The following table collects calculated formation energy, mean nearest-neighbour distance and minimum optical phonon frequency for 11 crystals of space group P4/mmm that contain oxygen. We obtain them with MACE-MPA-0 in MACE.

```json
[
  {"crystal": "Ca2Hf3PbO9", "formation energy (eV/atom)": -3.174, "mean nearest-neighbour distance (Å)": 2.2165, "min. optical phonon at Γ (cm⁻¹)": -145.0},
  {"crystal": "Sr2GaAgO4", "formation energy (eV/atom)": -2.108, "mean nearest-neighbour distance (Å)": 2.1592, "min. optical phonon at Γ (cm⁻¹)": 56.8},
  {"crystal": "Ag6IClO2", "formation energy (eV/atom)": -0.210, "mean nearest-neighbour distance (Å)": 2.4559, "min. optical phonon at Γ (cm⁻¹)": 23.4},
  {"crystal": "CaIrSO2", "formation energy (eV/atom)": -1.126, "mean nearest-neighbour distance (Å)": 2.2245, "min. optical phonon at Γ (cm⁻¹)": -333.2},
  {"crystal": "ZnGa2GeO6", "formation energy (eV/atom)": -0.914, "mean nearest-neighbour distance (Å)": 1.9964, "min. optical phonon at Γ (cm⁻¹)": -244.3},
  {"crystal": "Ca3ZrTi2O9", "formation energy (eV/atom)": -3.201, "mean nearest-neighbour distance (Å)": 2.1131, "min. optical phonon at Γ (cm⁻¹)": -208.9},
  {"crystal": "KCu4O3", "formation energy (eV/atom)": -0.499, "mean nearest-neighbour distance (Å)": 2.1970, "min. optical phonon at Γ (cm⁻¹)": -167.9},
  {"crystal": "Sr2GaSbO6", "formation energy (eV/atom)": -2.335, "mean nearest-neighbour distance (Å)": 2.1184, "min. optical phonon at Γ (cm⁻¹)": 81.2},
  {"crystal": "Sr2RuBiO6", "formation energy (eV/atom)": -1.833, "mean nearest-neighbour distance (Å)": 2.1926, "min. optical phonon at Γ (cm⁻¹)": -133.9},
  {"crystal": "Ba2AlSbO6", "formation energy (eV/atom)": -2.518, "mean nearest-neighbour distance (Å)": 2.1579, "min. optical phonon at Γ (cm⁻¹)": 104.0},
  {"crystal": "Sr3Zr2HfO9", "formation energy (eV/atom)": -3.407, "mean nearest-neighbour distance (Å)": 2.2547, "min. optical phonon at Γ (cm⁻¹)": -71.3}
]
```

Of all entries, Ba2AlSbO6 has the highest minimum optical phonon frequency, at 104.0 cm⁻¹, and CaIrSO2 the lowest minimum optical phonon frequency, at −333.2 cm⁻¹. We find no clear pattern between the formation energy and the minimum optical phonon frequency in these crystals. The mean minimum optical phonon frequency is −229.0 cm⁻¹ among the 3 crystals that contain calcium, compared with −44.0 cm⁻¹ among the others. Where the table gives a negative frequency, the mode is in fact imaginary. The structure then does not sit at a stable point in this form.